Calculated values of density of states near the Fermi level and defect formation energy follow for 10 point defects in crystals that contain titanium. Method: r2SCAN. Program: VASP.

```
crystal      crystal structure                                                     defect  DOS within 0.4 eV of the Fermi level (states/eV per atom)  defect formation energy (eV)
Ti6NO                    P-31c                           B interstitial, cell of 65 atoms                                                       0.61                        -0.707
Ti2CoNi2Si4               P3m1                        Ni-on-Co antisite, cell of 36 atoms                                                       0.26                        -0.290
TiAl3                     C2/m               Al vacancy (next to 12 Al), cell of 23 atoms                                                       0.59                         0.706
Ti3Au                    Pm-3n                        Ti-on-Au antisite, cell of 32 atoms                                                       1.16                         0.841
Ti8Si7Ge                  Pmmm                 Ti vacancy (site 2 of 4), cell of 31 atoms                                                       0.58                         1.546
TiAl6W                    C2/m  Al vacancy (next to 8 Al, 2 Ti and 2 W), cell of 23 atoms                                                       0.35                         1.809
Zr3TiPt4Si4                 Pm          Si-on-Pt antisite (site 1 of 4), cell of 24 atoms                                                       0.40                         2.454
TiNbCN                     R3m                               Nb vacancy, cell of 27 atoms                                                       0.27                         3.139
Ti                         fcc                          Ti interstitial, cell of 28 atoms                                                       1.44                         3.315
TiNbB4                  P6/mmm                           C interstitial, cell of 25 atoms                                                       0.23                         6.066
```

The defect formation energy ranges from -0.707 eV for the B interstitial in Ti6NO to 6.066 eV for the C interstitial in TiNbB4. Knowing the density of states near the Fermi level of a crystal in this table does not help predict its defect formation energy.

Defects are taken as neutral, and atoms are exchanged with the pure elements in the energies given.